# Results for crystals that contain selenium: density and minimum direct gap

For this table we calculated the density and minimum direct gap of 12 crystals that contain selenium, using TPSS as implemented in VASP 6.6.1. Mean atomic masses are taken from the formulas and are not part of the calculated output.

| crystal | density (g/cm³) | mean atomic mass (u) | minimum direct gap (eV) |
|---|---|---|---|
| PbSe (rock salt) | 7.98 | 143.1 | 0.43 |
| Ge5Te3Se2 (R-3m) | 5.97 | 90.4 | 0.39 |
| CsAuSe (Cmcm) | 5.79 | 136.3 | 2.03 |
| MgCd2Se2S (P3m1) | 5.64 | 73.2 | 1.06 |
| Zn3Cd4Se7 (Imm2) | 5.34 | 85.6 | 0.83 |
| Sr2Cu2SeSF2 (P4mm) | 5.33 | 56.4 | 1.48 |
| Cd2SeS (P3m1) | 4.99 | 84.0 | 0.90 |
| Zn4TeSeS2 (Pmm2) | 4.89 | 66.5 | 1.32 |
| BaSe (rock salt) | 4.89 | 108.2 | 2.31 |
| Sr2Li2SeSF2 (P4mm) | 3.80 | 42.3 | 3.42 |
| Mg3Te2Se (Imm2) | 3.56 | 67.8 | 2.38 |
| Mg2SeS (P3m1) | 2.67 | 39.9 | 3.05 |

Of all entries, Ge5Te3Se2 has the smallest minimum direct gap and Sr2Li2SeSF2 the largest, at 0.39 eV and 3.42 eV respectively. On the whole, density and minimum direct gap move in opposite directions here: a higher density usually comes with a smaller minimum direct gap. The trend does not hold for CsAuSe and Cd2SeS. CsAuSe has a higher density than Cd2SeS (5.79 g/cm³ and 4.99 g/cm³). Its minimum direct gap of 2.03 eV is still larger than the 0.90 eV of Cd2SeS. If you split the table, the 3 crystals that contain cadmium come to a mean minimum direct gap of 0.93 eV, compared with 1.87 eV for the rest.